# Work function, maximum atomic spin moment and density of states near the Fermi level in a set of films with (001) faces

The table covers 11 films with (001) faces. Its columns give the work function, maximum atomic spin moment and density of states near the Fermi level, computed with r2SCAN in the unnamed code. The calculations used structures already relaxed with a different method, PBE.

```
crystal	crystal structure	film	work function (eV)	max. spin moment of an atom (μB)	DOS within 0.2 eV of the Fermi level (states/eV per atom)
Fe(001)	bcc	12.7 Å	3.74	3.194	0.631
FeNi(001)	–	9 Å, Fe at the surface	4.12	3.188	0.801
Fe5Ni7Ru2(001)	–	9 Å, Ru at the surface	4.33	3.067	0.898
FeSb2(001)	–	8 Å, Fe at the surface	4.39	2.783	0.465
Fe2Ni(001)	I4/mmm	11.1 Å	4.69	3.057	0.762
Ni3Pt(001)	C2/m	8.5 Å	4.94	0.971	0.959
Cr3Te4(001)	C2/m	18.4 Å	4.98	3.538	0.349
VO2(001)	C2/m	12.3 Å	5.06	1.045	0.335
MnCr2Te6(001)	–	8 Å, Cr at the surface	5.09	3.487	0.459
MnSn2Te6(001)	–	8 Å, Sn at the surface	5.11	3.505	0.412
TiV3O8(001)	Immm	9.8 Å	5.76	1.213	0.334
```

Crystals with a larger work function tend to have a lower density of states near the Fermi level. The rule is not strict. Ni3Pt(001) and Fe(001) break the pattern. With 4.94 eV against 3.74 eV, Ni3Pt(001) has the larger work function. Its density of states near the Fermi level of 0.959 states/eV per atom is higher than the 0.631 states/eV per atom of Fe(001). MnCr2Te6(001) and Cr3Te4(001) also break the pattern. MnCr2Te6(001) has the larger work function, at 5.09 eV against 4.98 eV. Yet its density of states near the Fermi level is higher: 0.459 states/eV per atom against 0.349 states/eV per atom.